The volume per atom, band gap and density of crystals of space group P2_1/m that contain tellurium

The table below lists the volume per atom, band gap and density of 8 crystals of space group P2_1/m that contain tellurium, calculated with PBEsol in GPAW. The mean atomic mass follows from the chemical formula, so it does not depend on the calculations.

<table>
<tr><th>crystal</th><th>volume per atom (Å³)</th><th>band gap (eV)</th><th>density (g/cm³)</th><th>mean atomic mass (u)</th></tr>
<tr><td>CaTeO3</td><td>15.16</td><td>2.826</td><td>4.725</td><td>43.1</td></tr>
<tr><td>Al6Te7</td><td>25.56</td><td>0.000</td><td>5.273</td><td>81.2</td></tr>
<tr><td>BaTeO3</td><td>18.26</td><td>2.623</td><td>5.691</td><td>62.6</td></tr>
<tr><td>In6Te7</td><td>29.87</td><td>0.000</td><td>6.766</td><td>121.7</td></tr>
<tr><td>VNiTe4</td><td>23.67</td><td>0.000</td><td>7.250</td><td>103.3</td></tr>
<tr><td>PbTeO3</td><td>17.02</td><td>2.217</td><td>7.467</td><td>76.6</td></tr>
<tr><td>Pb3TeSe2</td><td>29.83</td><td>0.300</td><td>8.417</td><td>151.2</td></tr>
<tr><td>Ni3Te2</td><td>16.64</td><td>0.000</td><td>8.608</td><td>86.3</td></tr>
</table>

Crystals with a higher mean atomic mass tend to have a smaller band gap. Pb3TeSe2 and Al6Te7 run against this tendency. Pb3TeSe2 has the higher mean atomic mass of the two (151.2 u and 81.2 u), while its band gap is larger (0.300 eV and 0.000 eV).